The table lists 6 crystals of space group P6/mmm that contain carbon with their elastic constant C11 and maximum zone-centre phonon frequency without LO shift, calculated with PBE in the unnamed code. Unlike the other columns, the mean atomic mass comes directly from the formula, not from the calculations.

```
crystal  mean atomic mass (u)  C11 (GPa)  max. phonon at Γ, no LO shift (cm⁻¹)
LiHgC12                  25.1     576.12                               1386.51
LiInC12                  19.0     570.53                               1397.65
LiAgC12                  18.5     604.10                               1440.92
LiZnC12                  15.5     593.09                               1387.44
LiCdC12                  18.8     576.53                               1387.76
LiMgC12                  12.5     870.24                               1441.07
```

Of all entries, LiMgC12 has the highest elastic constant C11 (870.24 GPa) and LiInC12 has the lowest (570.53 GPa). The elastic constant C11 and the mean atomic mass tend to move in opposite directions: a higher elastic constant C11 usually means a lower mean atomic mass.

LiHgC12 and LiInC12 go against this tendency: LiHgC12 has the higher elastic constant C11 (576.12 GPa against 570.53 GPa), yet its mean atomic mass, 25.1 u, is higher than that of LiInC12, 19.0 u. Along LiZnC12 593.09 GPa, LiCdC12 576.53 GPa, LiHgC12 576.12 GPa, where one element is replaced by the next in its group, the elastic constant C11 drops step by step.